## Calculated effective electron mass and mean nearest-neighbour distance of crystals of space group Pmm2

Listed are 11 crystals of space group Pmm2 with their effective electron mass and mean nearest-neighbour distance, all computed at the rev-vdW-DF2 level in Quantum ESPRESSO.

```
crystal     electron mass (mₑ)  mean nearest-neighbour distance (Å)
Al3Ga5N8                   0.2                               1.8974
AlBAs2                     0.4                               2.0713
AlBP2                      0.4                               1.9721
AlB3As2N2                  0.5                               1.6348
AlBN2                      0.5                               1.5412
TaPb2BiO6                  0.5                               2.0903
Ga2B2PN3                   0.6                               1.7099
W3MoTe2Se6                 0.6                               2.5751
B2PN                       0.7                               1.5639
NbReW2S8                   0.7                               2.4126
Al3B5N8                    0.7                               1.5161
```

The mean nearest-neighbour distance and the effective electron mass show no clear relation in this table. The mean nearest-neighbour distance ranges from 1.5161 Å for Al3B5N8 to 2.5751 Å for W3MoTe2Se6.